For 8 crystals that contain titanium we list here the density and volume per atom, which were obtained from calculations with rSCAN, carried out in VASP. Unlike the other columns, the mean atomic mass requires no calculation of this kind, since it is fixed by the formula alone.

| crystal | structure | density (g/cm³) | volume per atom (Å³) | mean atomic mass (u) |
|---|---|---|---|---|
| Ti7NbN8 | C2/m | 5.814 | 9.64 | 33.75 |
| Ti4CN | I-4m2 | 4.650 | 12.94 | 36.25 |
| SrTiO3 | I4/mcm | 5.103 | 11.94 | 36.70 |
| SrTiO3 | P4/mbm | 5.098 | 11.95 | 36.70 |
| TiAl | P4/nmm | 3.815 | 16.29 | 37.42 |
| Sr2TiSnO6 | Fm-3m | 5.748 | 12.65 | 43.78 |
| Ti2SnPb3O9 | Pm | 8.335 | 13.02 | 65.34 |
| Ti4PdPt3SiSn3 | R3m | 9.261 | 18.94 | 105.61 |

A tendency can be seen between the two properties, in that a higher mean atomic mass usually comes with a larger volume per atom. Compare SrTiO3 (I4/mcm) and Ti4CN. Although the mean atomic mass of SrTiO3 (I4/mcm) is higher (36.70 u against 36.25 u), its volume per atom (11.94 Å³) is smaller than the 12.94 Å³ of Ti4CN. Among these crystals the volume per atom is largest for Ti4PdPt3SiSn3, at 18.94 Å³, and smallest for Ti7NbN8, at 9.64 Å³. Although the mean atomic mass of SrTiO3 (P4/mbm) (36.70 u) is close to that of TiAl (37.42 u), the two are clearly apart in volume per atom, with 11.95 Å³ against 16.29 Å³.